The table below lists the elastic constant C11 and band gap of 9 crystals of two elements, calculated with LAK in VASP.

| crystal | structure | C11 (GPa) | band gap (eV) |
|---|---|---|---|
| TaC | rock salt | 730.46 | 0.000 |
| HfC | rock salt | 527.49 | 0.000 |
| LaP | rock salt | 159.21 | 0.412 |
| NiO | rock salt | 424.91 | 1.241 |
| GaN | rock salt | 279.59 | 1.407 |
| ZnO | rock salt | 267.57 | 1.631 |
| GaP | wurtzite | 193.35 | 2.113 |
| ZrO2 | fluorite | 546.77 | 3.898 |
| HfO2 | fluorite | 604.87 | 4.479 |

The elastic constant C11 is highest for TaC and lowest for LaP, at 730.46 GPa and 159.21 GPa respectively. Within this set, the band gap does not follow the elastic constant C11 in any clear way.